### Films with (110) faces: calculated minimum direct gap, electron affinity and mean nearest-neighbour distance

This table collects calculated minimum direct gap, electron affinity and mean nearest-neighbour distance for 14 films with (110) faces, obtained with r2SCAN in the unnamed plane-wave code.

```
crystal        crystal structure                    film  minimum direct gap (eV)  electron affinity (eV)  mean nearest-neighbour distance (Å)
Cd2SeS(110)               P4/mmm                  11.0 Å                     1.33                     4.9                                 2.71
GaAlAs2(110)               I-42d                   6.0 Å                     0.75                     4.8                                 2.44
TiO2(110)                   Pbcn                  10.5 Å                     3.08                     4.6                                 1.85
AgCl(110)              rock salt                   9.6 Å                     1.52                     4.3                                 2.70
GaP(110)             zinc blende                  17.5 Å                     2.00                     4.2                                 2.34
HfNiGe(110)         half-Heusler                   8.2 Å                     0.34                     4.0                                 2.44
SiGeO4(110)               C222_1                  10.0 Å                     4.63                     3.9                                 1.65
MgZnO2(110)               P4/mmm                  12.7 Å                     3.42                     2.7                                 2.11
BaSrBiCl(110)             P4/mmm                  13.2 Å                     0.69                     2.7                                 3.27
YSc3InN5(110)               I4mm                   9.2 Å                     1.09                     2.5                                 2.22
Ba2YNbO6(110)              Fm-3m                   6.0 Å                     2.79                     2.4                                 2.11
HfO2(110)                      –  11 Å, O at the surface                     4.48                     1.5                                 2.04
KNaSe(110)          half-Heusler                   5.2 Å                     2.46                     1.3                                 2.97
LaNbO4(110)                 C2/c                  14.6 Å                     4.39                     1.0                                 1.96
```

As a tendency, mean nearest-neighbour distance and minimum direct gap move in opposite directions across these crystals. KNaSe(110) has a larger mean nearest-neighbour distance than YSc3InN5(110) (2.97 Å against 2.22 Å), yet its minimum direct gap is larger: 2.46 eV against 1.09 eV. A mean minimum direct gap of 3.80 eV holds for the 6 crystals that contain oxygen, and a mean of 1.27 eV for all others. Of all entries, SiGeO4(110) has the largest minimum direct gap, 4.63 eV, and HfNiGe(110) the smallest, 0.34 eV.